Calculated mean nearest-neighbour distance and surface energy of films that contain gallium

Below are 9 films that contain gallium. The mean nearest-neighbour distance and surface energy shown for them are MACE-MPA-0 results from MACE 0.3.16.

```
crystal            crystal structure    film  mean nearest-neighbour distance (Å)  surface energy (J/m²)
Cs2GaAgCl6(11-20)              P-3m1  14.8 Å                                2.647                  0.121
GaAlSb2(010)                      Cm   5.6 Å                                2.812                  0.155
GaBi(110)                zinc blende   9.0 Å                                2.743                  0.294
LiGaAsI(11-20)                   R3m   6.2 Å                                2.533                  0.334
GaInAs2(11-20)                   R3m   6.2 Å                                2.508                  0.477
Ga3SbAs2(010)                   Imm2   6.2 Å                                2.501                  0.579
GaNi2Bi(100)                  Pmn2_1   8.1 Å                                2.489                  0.965
GaNi2As(100)                  Pmn2_1   5.1 Å                                2.332                  1.161
GaMoAs(100)                     I4mm   8.2 Å                                2.612                  1.460
```

- In the table, GaAlSb2(010) has the largest mean nearest-neighbour distance. That value is 2.812 Å. At the other end sits GaNi2As(100), with 2.332 Å.
- Put the surface energy next to the mean nearest-neighbour distance. Where the surface energy is higher, the mean nearest-neighbour distance is mostly smaller.
- Not every pair follows this. For GaMoAs(100), the surface energy is 1.460 J/m², above the 0.579 J/m² of Ga3SbAs2(010). But the mean nearest-neighbour distance of GaMoAs(100) is 2.612 Å, which is larger than the 2.501 Å of Ga3SbAs2(010).